# Maximum atomic spin moment, substitution energy and gap between filled and empty levels of nitrogen-doped crystals that contain oxygen

r2SCAN calculations in VASP 6.6.1 supply the maximum atomic spin moment, substitution energy and gap between filled and empty levels for the 9 nitrogen-doped crystals that contain oxygen of this table.

```
crystal	crystal structure	defect	max. spin moment of an atom (μB)	substitution energy (eV)	gap between filled and empty levels (eV)
HfGeO4	I4_1/a	N-doped, cell of 24 atoms	0.6	4.82	1.73
La2Si2O7	P2_1/m	N-doped, cell of 44 atoms	0.6	5.48	1.47
ZrO2	Pca2_1	N-doped, cell of 24 atoms	0.6	5.25	1.69
Zr2HfTiO8	P2	N-doped, cell of 48 atoms	0.5	5.52	1.50
ZnSiO3	Imm2	N-doped, cell of 50 atoms	0.5	4.36	1.61
ScZnGaO4	R3m	N-doped, cell of 28 atoms	0.5	5.72	0.00
HfO2	Pbca	N-doped, cell of 48 atoms	0.5	5.65	1.16
Zn4SiSnO8	F-43m	N-doped, cell of 56 atoms	0.4	4.78	0.00
Na2BiSbO4	C2	N-doped, cell of 32 atoms	0.3	4.56	0.72
```

Where the maximum atomic spin moment is larger, the gap between filled and empty levels is usually larger as well. N-doped La2Si2O7 runs against this: its maximum atomic spin moment is larger than that of N-doped ZnSiO3 (0.6 μB against 0.5 μB), yet its gap between filled and empty levels is smaller (1.47 eV against 1.61 eV). The 3 crystals that contain zinc have a mean gap between filled and empty levels of 0.54 eV. The others average 1.38 eV.

Energies are for neutral defects and refer to the pure elements as the source and sink of atoms.